# Calculated density of states near the Fermi level and maximum atomic spin moment for point defects in crystals that contain iron

The table below lists the density of states near the Fermi level and maximum atomic spin moment of 12 point defects in crystals that contain iron, which I calculated with r2SCAN in the unnamed plane-wave code. The crystal structures were relaxed beforehand with PBEsol.

| crystal | crystal structure | defect | DOS within 0.4 eV of the Fermi level (states/eV per atom) | max. spin moment of an atom (μB) |
|---|---|---|---|---|
| FeP | Pnma | C interstitial, cell of 33 atoms | 0.22 | 0.98 |
| KFeF3 | I4/mcm | O interstitial, cell of 31 atoms | 0.23 | 3.62 |
| MnFe2Co4Ni5 | Pmmm | 25% Cu | 0.67 | 3.26 |
| Fe3O4 | Fd-3m | Al-doped, cell of 28 atoms | 0.39 | 3.69 |
| Sr3Fe2CuO6 | P4/mmm | O interstitial, cell of 49 atoms | 0.23 | 3.26 |
| MnAlFeAu | F-43m | Co-doped, cell of 32 atoms | 0.52 | 3.38 |
| Fe2Co3Ni3 | Fmmm | 8.33% Al | 0.65 | 2.96 |
| FeNi3B4 | Pm | O interstitial, cell of 33 atoms | 0.35 | 1.46 |
| Fe6PdPt | P4/mmm | Cr-doped, cell of 32 atoms | 0.86 | 3.03 |
| FeCo3Ni3Ge | P4mm | Cr-doped, cell of 32 atoms | 0.76 | 2.98 |
| Fe | bcc | Ru-doped, cell of 32 atoms | 0.73 | 2.69 |
| Fe8Co5Ni3 | Cmmm | Ga-doped, cell of 32 atoms | 0.78 | 2.83 |

Maximum atomic spin moment and density of states near the Fermi level do not appear to be related in any obvious way here. I find the highest density of states near the Fermi level for Cr-doped Fe6PdPt, 0.86 states/eV per atom, and the lowest density of states near the Fermi level for the C interstitial in FeP, 0.22 states/eV per atom. The 4 crystals that contain cobalt have a mean density of states near the Fermi level of 0.72 states/eV per atom. For the others the mean is 0.44 states/eV per atom.